The table lists mean nearest-neighbour distance and energy above the bulk for 13 sheets that contain tungsten, calculated with SevenNet-0+D3(BJ) in SevenNet.

```
crystal,form,mean nearest-neighbour distance (Å),energy above the bulk (J/m²)
WTeS,single layer,2.53,0.65
WMoTe4,2 layers,2.72,0.61
WSe2,4 layers,2.54,0.58
WMoSe4,2 layers,2.53,0.56
W2Se3S,2 layers,2.47,0.54
W3MoS8,single layer,2.41,0.54
WMoS4,3 layers,2.41,0.54
WS2,4 layers,2.41,0.53
W2MoSeS5,2 layers,2.42,0.53
WSeS,single layer,2.46,0.52
W2MoSe3S3,single layer,2.44,0.52
WMoSeS3,2 layers,2.42,0.52
Cu2WP2Cl2,4 layers,2.28,0.46
```

Where the mean nearest-neighbour distance is larger, the energy above the bulk is usually higher too. An exception: WSeS has the larger mean nearest-neighbour distance (2.46 Å against 2.41 Å for W3MoS8) but a lower energy above the bulk (0.52 J/m² against 0.54 J/m²). Values of energy above the bulk run from 0.46 J/m² (Cu2WP2Cl2) up to 0.65 J/m² (WTeS).